The change in volume per atom and distance to the site's neighbours of point defects in crystals that contain aluminium

This table contains the change in volume per atom and distance to the site's neighbours of 11 point defects in crystals that contain aluminium. All values were obtained from calculations with PW91 in SIESTA 5.4.2.

| crystal | crystal structure | defect | change in volume (%) | mean distance to neighbours (Å) |
|---|---|---|---|---|
| LiAl | Fd-3m | 6.25% Zn | -1.5 | 2.6732 |
| AlIn2As3 | P3m1 | Ge-doped, cell of 24 atoms | 1.4 | 2.6338 |
| LiAlH4 | Cmm2 | 6.25% O, +0.75% biaxial strain in the (110) plane | -4.4 | 1.7639 |
| AlBP2 | P-4m2 | Si-doped, cell of 32 atoms | 0.2 | 2.0939 |
| AlGaSbAs | R3m | Ge-doped, +2% biaxial strain in the (0001) plane, cell of 28 atoms | 0.6 | 2.5288 |
| AlIr | CsCl type | 12.5% Ge | 1.3 | 2.6308 |
| Al4Ni3 | R-3m | 8.33% Au | 2.5 | 2.7058 |
| Li2AlAg | F-43m | Zn-doped, cell of 32 atoms | -0.5 | 2.7107 |
| AlIn5Sb6 | Cm | 10% Cd | -0.5 | 2.8333 |
| GaAlP2 | Pmn2_1 | 25% Cd, +1.5% biaxial strain in the (001) plane | 2.4 | 2.5464 |
| Al2CuIr | Pmmm | 25% Si, −3% biaxial strain in the (100) plane | 1.3 | 2.7834 |

Among these crystals, the distance to the site's neighbours is largest for AlIn5Sb6 with 10% Cd (2.8333 Å) and smallest for LiAlH4 with 6.25% O (1.7639 Å). There is no evident relation in this table between the distance to the site's neighbours of a crystal and its change in volume per atom. A similar distance to the site's neighbours, 2.6732 Å for LiAl with 6.25% Zn and 2.6308 Å for AlIr with 12.5% Ge, does not imply a similar change in volume per atom: the values are -1.5 % and 1.3 %.